Crystals that contain lanthanum: formation energy and volume per atom

We calculate the formation energy and volume per atom of 14 crystals that contain lanthanum with optB88-vdW, using CP2K, and collect the results below.

```
crystal,structure,formation energy (eV/atom),volume per atom (Å³)
LaBC,I4mm,-0.0197,18.9
LaCd2Ru2B,P4/mmm,-0.1267,18.9
LaGa2Pd2,P4/nmm,-0.8269,20.2
Ca3LaSi8,P-4m2,-0.4098,21.4
LaGaPd2Sb,P4/nmm,-0.8358,21.9
LaGaPd2Sb,Pma2,-0.8039,22.1
La2WS6,R-3,-1.5787,22.3
LaSc3As4,Pm-3m,-1.3696,23.5
LaPd2Sb2,P4/nmm,-0.7582,24.0
Ca3LaGe8,P-4m2,-0.4573,25.0
LaNbS4,I4_1/a,-1.6063,25.1
La6AlInN2,Fm-3m,-0.9009,27.3
RbLaS2,R-3m,-2.1472,30.6
La2I3Cl3,Amm2,-2.3183,32.6
```

A higher formation energy usually goes with a smaller volume per atom in this set. One exception is Ca3LaGe8 compared with LaGaPd2Sb (P4/nmm). Its formation energy is higher (-0.4573 eV/atom against -0.8358 eV/atom), while its volume per atom is larger (25.0 Å³ against 21.9 Å³).